# Computed band gap, effective hole mass, mean nearest-neighbour distance and effective electron mass of selected crystals that contain sodium

This section collects band gap, effective hole mass, mean nearest-neighbour distance and effective electron mass for 11 crystals that contain sodium. All values are my own PBEsol results from the unnamed code.

| crystal | structure | band gap (eV) | hole mass (mₑ) | mean nearest-neighbour distance (Å) | electron mass (mₑ) |
|---|---|---|---|---|---|
| NaBiS2 | I4_1/amd | 0.8 | 0.1 | 2.8023 | 0.1 |
| NaZnP | P6_3mc | 0.6 | 0.2 | 2.4896 | 0.1 |
| NaScZn4N4 | P2/m | 0.9 | 0.3 | 2.0616 | 0.1 |
| Na2Mg2SbP | Cm | 0.3 | 0.4 | 2.7079 | 0.1 |
| KNaGa2Te4 | I422 | 0.3 | 0.5 | 2.8439 | 0.2 |
| NaInS2 | I-42d | 2.0 | 0.6 | 2.5382 | 0.3 |
| NaLiSe2 | P6_3/mmc | 0.3 | 0.7 | 2.6383 | 0.3 |
| Na7Ag2P3 | C2/m | 0.4 | 1.1 | 2.5704 | 0.3 |
| NaH | rock salt | 3.6 | 1.4 | 2.3959 | 0.5 |
| Na3V6N11 | P4bm | 0.8 | 1.7 | 1.9067 | 1.4 |
| Na3LiH8N4 | C2 | 2.0 | 3.5 | 1.3580 | 0.5 |

Mean band gap: 0.4 eV for the 3 crystals that contain phosphorus, 1.3 eV for the rest. On the whole, the mean nearest-neighbour distance falls as the band gap rises, though not for every pair. NaInS2 goes against this. Its band gap is larger than that of Na3V6N11 (2.0 eV against 0.8 eV), yet its mean nearest-neighbour distance is larger (2.5382 Å against 1.9067 Å). The band gaps here come from PBEsol, which usually gives values below the measured ones. Whether all of these crystals can be made is not something these calculations show. Some of them exist only on paper.